Films that contain magnesium, surface energy, density of states near the Fermi level, mean nearest-neighbour distance and work function

For 17 films that contain magnesium I calculated the surface energy, density of states near the Fermi level, mean nearest-neighbour distance and work function with PBEsol, running the calculations in VASP. The table lists the results.

```
crystal         crystal structure    film  surface energy (J/m²)  DOS within 0.2 eV of the Fermi level (states/eV per atom)  mean nearest-neighbour distance (Å)  work function (eV)
Sr5Mg(10-10)                  R32   6.0 Å                  0.377                                                      1.214                               3.5553               2.563
MgSnSb2(11-20)                R3m   6.9 Å                  0.451                                                      0.608                               2.7780               4.817
MgPb(001)                    Pmma   5.3 Å                  0.477                                                      0.523                               3.1673               4.047
MgIn2Sb(010)                   Cm   6.2 Å                  0.479                                                      0.358                               2.9133               4.097
Mg4GaBi(11-20)               R-3m   7.0 Å                  0.693                                                      0.500                               2.7394               3.891
Li2MgTl(110)              Heusler   7.1 Å                  0.695                                                      0.372                               2.8265               3.669
MgNb2O5(001)                 Cmcm  14.7 Å                  0.705                                                      0.283                               1.9353               4.356
LiMg(110)               CsCl type  19.4 Å                  0.741                                                      0.488                               2.9317               3.712
LiMgPtSn(110)               F-43m   4.5 Å                  0.952                                                      0.463                               2.6787               3.963
Mg3Sc(111)             Cu3Au type   7.8 Å                  0.963                                                      1.000                               3.1353               3.723
LuMg(11-20)               WC type   9.8 Å                  0.965                                                      1.382                               3.2100               3.307
CaMgSi(11-20)               P-6m2  11.4 Å                  0.974                                                      0.565                               2.7932               3.827
MgAg(110)               CsCl type  13.9 Å                  1.006                                                      0.361                               2.8172               4.130
MgAl4(010)                    P-1  18.8 Å                  1.012                                                      0.406                               2.8023               4.148
MgCu3(11-20)                 R-3m   8.1 Å                  1.062                                                      0.351                               2.4768               3.741
MgCuO2(100)                Pmn2_1   9.9 Å                  1.077                                                      0.575                               1.9047               5.004
MgGaNi2(110)              Heusler   8.3 Å                  1.343                                                      0.508                               2.4862               4.273
```

Most crystals with a larger work function come out with a smaller mean nearest-neighbour distance. Against this tendency, the mean nearest-neighbour distance of MgAg(110) (2.8172 Å) is larger than that of MgCu3(11-20) (2.4768 Å), although MgAg(110) has a larger work function (4.130 eV against 3.741 eV). I find the largest work function for MgCuO2(100) (5.004 eV) and the smallest work function for Sr5Mg(10-10) (2.563 eV).